The table lists the density, mean nearest-neighbour distance and formation energy of 9 crystals of space group Imma, calculated with PBEsol in VASP.

| crystal | density (g/cm³) | mean nearest-neighbour distance (Å) | formation energy (eV/atom) |
|---|---|---|---|
| MgGaInO4 | 5.561 | 2.0241 | −2.08 |
| YScN2 | 5.257 | 2.3154 | −1.92 |
| ZnNi2O4 | 6.024 | 1.9185 | −1.05 |
| ZrHfC2 | 9.774 | 2.3134 | −0.98 |
| TiSnS4 | 3.851 | 2.4544 | −0.82 |
| TiSnSe4 | 5.521 | 2.5838 | −0.68 |
| TiSnTe4 | 6.319 | 2.7941 | −0.37 |
| TiTaAl4 | 5.940 | 2.7091 | −0.33 |
| GaInAs2 | 6.698 | 2.7030 | −0.03 |

There is a tendency for the mean nearest-neighbour distance to be larger when the formation energy is higher. The tendency does not hold for GaInAs2 and TiSnTe4. Although GaInAs2 has a higher formation energy (−0.03 eV/atom against −0.37 eV/atom), its mean nearest-neighbour distance of 2.7030 Å is smaller than the 2.7941 Å of TiSnTe4. The mean nearest-neighbour distance increases at every step of the series TiSnS4 2.4544 Å, TiSnSe4 2.5838 Å, TiSnTe4 2.7941 Å, where only one element changes down a group.